Here are 16 crystals with the rock-salt structure, each with its lattice parameter a and maximum zone-centre phonon frequency without LO shift. The numbers come from calculations with PET-OMAD-S, run in UPET.

| crystal | a (Å) | max. phonon at Γ, no LO shift (cm⁻¹) |
|---|---|---|
| SnTe | 6.2805 | 31.95 |
| TlF | 5.5199 | 61.35 |
| SnBi | 6.2583 | 64.07 |
| AgI | 5.9862 | 69.59 |
| TlCl | 6.3305 | 79.12 |
| BiTe | 6.3875 | 107.95 |
| LaAs | 6.1383 | 109.63 |
| CaTe | 6.2916 | 160.83 |
| SrO | 5.1243 | 194.82 |
| ScAs | 5.4119 | 235.23 |
| YN | 4.8550 | 235.38 |
| NiS | 4.6482 | 235.41 |
| ScP | 5.2461 | 305.91 |
| ZrP | 5.2334 | 328.85 |
| ZrN | 4.5504 | 501.63 |
| VB | 4.2501 | 639.75 |

As a rule, the lattice parameter a is smaller where the maximum zone-centre phonon frequency without LO shift is higher. The tendency does not hold for CaTe and TlF. Of the two, CaTe has the higher maximum zone-centre phonon frequency without LO shift, at 160.83 cm⁻¹ compared with 61.35 cm⁻¹. But its lattice parameter a of 6.2916 Å is larger than the 5.5199 Å of TlF.